## Survey of density, formation energy and mean nearest-neighbour distance in crystals of space group I4mm that contain silicon

We ran r2SCAN calculations in VASP 6.6.1 for 6 crystals of space group I4mm that contain silicon. The table gives the resulting density, formation energy and mean nearest-neighbour distance for each of them.

| crystal | density (g/cm³) | formation energy (eV/atom) | mean nearest-neighbour distance (Å) |
|---|---|---|---|
| V3W2MoSi3 | 9.32 | -0.20 | 2.609 |
| NbW2Si3Ge3 | 9.64 | -0.15 | 2.652 |
| TaW2Si3Ge3 | 10.77 | -0.12 | 2.649 |
| VW2Si3Ge3 | 9.50 | -0.12 | 2.591 |
| WSiGe | 11.09 | -0.06 | 2.617 |
| Cu8Si3Ge | 7.13 | 0.06 | 2.388 |

The mean nearest-neighbour distance and the density follow each other fairly well. A larger mean nearest-neighbour distance usually means a higher density. Not every crystal fits, though. NbW2Si3Ge3 has a mean nearest-neighbour distance of 2.652 Å against 2.617 Å for WSiGe, but its density, at 9.64 g/cm³, is lower than the 11.09 g/cm³ of WSiGe. The highest density belongs to WSiGe and the lowest density to Cu8Si3Ge, with 11.09 g/cm³ and 7.13 g/cm³ respectively.